### Distance to the site's neighbours and substitution energy computed for fluorine-doped crystals

The data set contains 11 fluorine-doped crystals. For each, the distance to the site's neighbours and substitution energy were calculated with PBEsol, using Quantum ESPRESSO 7.5.

```
crystal    crystal structure                                                            defect  mean distance to neighbours (Å)  substitution energy (eV)
LaO                rock salt                                         F-doped, cell of 32 atoms                            2.617                      1.01
Zr4HfC2N3                R3m                                         F-doped, cell of 30 atoms                            2.470                     -2.80
CdO                rock salt                                         F-doped, cell of 32 atoms                            2.440                     -1.21
TiN                rock salt                                         F-doped, cell of 32 atoms                            2.299                     -0.20
MgZnO2                  Pmmn  F-doped, −2% biaxial strain in the (010) plane, cell of 32 atoms                            2.214                      1.38
SiSn3O8                 Cmmm                                         F-doped, cell of 24 atoms                            2.163                      0.31
MgZn2O3                 P3m1                                         F-doped, cell of 24 atoms                            2.154                      0.33
RhO2                P4_2/mnm                                         F-doped, cell of 24 atoms                            2.059                     -0.50
Cu2O                   Pn-3m                                         F-doped, cell of 24 atoms                            1.988                      1.42
SiO2                P4_2/mnm                                         F-doped, cell of 24 atoms                            1.967                      4.55
Na2PHO4                 P2_1                                         F-doped, cell of 32 atoms                            1.667                      2.61
```

F-doped LaO shows the largest distance to the site's neighbours in the set, 2.617 Å, while F-doped Na2PHO4 shows the smallest, 1.667 Å. Crystals with a larger distance to the site's neighbours tend to have a lower substitution energy, although the relation is not strict.

The tendency does not hold for F-doped LaO and F-doped RhO2. Although the distance to the site's neighbours of F-doped LaO is larger (2.617 Å compared with 2.059 Å), its substitution energy, 1.01 eV, is higher than that of F-doped RhO2, -0.50 eV. A similar distance to the site's neighbours does not imply a similar substitution energy: F-doped Cu2O (1.988 Å, 1.42 eV) and F-doped SiO2 (1.967 Å, 4.55 eV) are an example. Defect energies are given for neutral defects, with atoms exchanged with the pure elements.